Crystals that contain tellurium compared by effective electron mass, band gap and effective hole mass

The table below gives the calculated effective electron mass, band gap and effective hole mass of 7 crystals that contain tellurium, obtained with r2SCAN in GPAW. Relaxation of the structures had been done with PBE+D3(BJ) ahead of these runs. Note on the columns: the mean atomic mass is taken from the formula, not calculated.

| crystal | electron mass (mₑ) | band gap (eV) | hole mass (mₑ) | mean atomic mass (u) |
|---|---|---|---|---|
| BiSbTeSe2 (R3m) | 0.14 | 0.56 | 0.13 | 123 |
| InTe (R3m) | 0.24 | 0.54 | 0.15 | 121 |
| Al3Ga5Te8 (P3m1) | 0.32 | 0.59 | 0.27 | 91 |
| Al2TeSe (R3m) | 0.37 | 1.14 | 0.38 | 65 |
| Cr2SiGeTe6 (R3) | 0.76 | 0.41 | 0.52 | 97 |
| MoTeSe (P6_3mc) | 0.50 | 0.66 | 1.01 | 101 |
| W3MoTe4Se4 (Pmm2) | 0.59 | 0.81 | 1.11 | 123 |

The effective hole mass ranges from 0.13 mₑ for BiSbTeSe2 to 1.11 mₑ for W3MoTe4Se4. The effective hole mass generally follows the effective electron mass: where one is larger, the other is usually larger. Not every pair fits. Cr2SiGeTe6 has an effective electron mass of 0.76 mₑ and MoTeSe one of 0.50 mₑ, yet the effective hole mass of Cr2SiGeTe6 (0.52 mₑ) is smaller than that of MoTeSe (1.01 mₑ). The 4 crystals that contain selenium have a mean effective hole mass of 0.66 mₑ, against 0.31 mₑ for the rest.